The table lists lattice parameter a and band gap for 10 crystals of space group P222_1 that contain sulfur, calculated with r2SCAN in VASP.

| crystal | a (Å) | band gap (eV) |
|---|---|---|
| ScInAg2S4 | 5.86 | 1.68 |
| AlGaAg2S4 | 5.74 | 1.99 |
| Ga2AgAuS4 | 5.63 | 1.19 |
| ScInCu2S4 | 5.49 | 1.21 |
| TiSnS4 | 5.67 | 1.86 |
| Mg4HfTiS8 | 7.46 | 1.40 |
| Sc2CuAgS4 | 5.59 | 1.43 |
| GeSnS4 | 5.77 | 2.65 |
| Li2ScInS4 | 5.70 | 3.14 |
| ScInAu2S4 | 5.83 | 1.38 |

The lattice parameter a is largest for Mg4HfTiS8 at 7.46 Å and smallest for ScInCu2S4 at 5.49 Å. Lattice parameter a and band gap look unrelated across these entries. Lattice parameter a down the group, one element varied: ScInCu2S4 5.49 Å, ScInAg2S4 5.86 Å, ScInAu2S4 5.83 Å. The steps differ in sign.